Calculated band gap, density and volume per atom of crystals of four elements

We calculated the band gap, density and volume per atom of 6 crystals of four elements with PBEsol+D3(BJ)+U, using VASP 6.6.1. The results are collected in the table. One column, the mean atomic mass, comes from the formula rather than from the calculations.

```
crystal,structure,band gap (eV),mean atomic mass (u),density (g/cm³),volume per atom (Å³)
ZnCu2GeS4,I-42m,1.165,49.17,4.693,17.4
ZnCdSeS,P3m1,0.762,72.21,5.389,22.2
ZnCu2GeSe4,I-42m,0.352,72.62,5.889,20.5
ZnCdSn2As4,I-4,0.000,89.36,5.808,25.6
ZnCdTeSe,Pmm2,0.758,96.09,5.994,26.6
ZnCu2GeTe4,I-42m,0.000,96.94,6.316,25.5
```

As a rule, the mean atomic mass is lower where the band gap is larger, though the rule is not strict. Compare ZnCdTeSe with ZnCu2GeSe4. The band gap of ZnCdTeSe is larger (0.758 eV against 0.352 eV), while its mean atomic mass is higher (96.09 u against 72.62 u), contrary to the tendency. Along ZnCu2GeS4 1.165 eV, ZnCu2GeSe4 0.352 eV, ZnCu2GeTe4 0.000 eV, where only one element moves down its group, the band gap falls step by step. Two crystals of nearly equal band gap, ZnCdSeS at 0.762 eV and ZnCdTeSe at 0.758 eV, have a clearly different mean atomic mass, namely 72.21 u and 96.09 u. A word of caution: some of the crystals listed here exist only on paper, and calculations of this kind do not show whether all of them can be made.